Computed estimated Vickers hardness, mean nearest-neighbour distance and Poisson's ratio for crystals of space group R3m that contain arsenic

Here are 17 crystals of space group R3m that contain arsenic. We calculated their estimated Vickers hardness, mean nearest-neighbour distance and Poisson's ratio with PET-OMat-S, using UPET 0.3.1.

| crystal | estimated Vickers hardness (GPa) | mean nearest-neighbour distance (Å) | Poisson's ratio |
|---|---|---|---|
| In4As2PN | 4.0 | 2.47 | 0.3024 |
| Ga5As4N | 4.8 | 2.33 | 0.2932 |
| In5Sb2As2P | 3.2 | 2.69 | 0.2889 |
| AlGa6As4N3 | 5.8 | 2.18 | 0.2880 |
| Ga2In2SbAs3 | 3.6 | 2.58 | 0.2821 |
| Ga5AsN4 | 9.5 | 2.02 | 0.2819 |
| AlIn3SbAs3 | 3.6 | 2.66 | 0.2799 |
| In7AsP6 | 4.5 | 2.59 | 0.2753 |
| Ga3In4As7 | 4.2 | 2.57 | 0.2691 |
| Al3InSb3As | 4.0 | 2.62 | 0.2687 |
| Al5Sb2As2P | 5.1 | 2.51 | 0.2609 |
| Al4GaSb2As3 | 4.9 | 2.52 | 0.2590 |
| AlGa3InAs5 | 5.2 | 2.50 | 0.2528 |
| Al6GaSb2As5 | 5.3 | 2.51 | 0.2509 |
| Ga7Sb2As2P3 | 5.4 | 2.46 | 0.2436 |
| Al2Ga3As4P | 6.1 | 2.45 | 0.2426 |
| GaAlAs2 | 6.0 | 2.48 | 0.2401 |

Which crystal has the largest mean nearest-neighbour distance? That's In5Sb2As2P, at 2.69 Å. The smallest belongs to Ga5AsN4, at 2.02 Å. Now compare the estimated Vickers hardness with the mean nearest-neighbour distance. A higher estimated Vickers hardness mostly comes with a smaller mean nearest-neighbour distance. Here's an exception. The estimated Vickers hardness of Al4GaSb2As3, 4.9 GPa, is higher than the 4.0 GPa of In4As2PN. Even so, the mean nearest-neighbour distance of Al4GaSb2As3 is larger: 2.52 Å, where In4As2PN has 2.47 Å.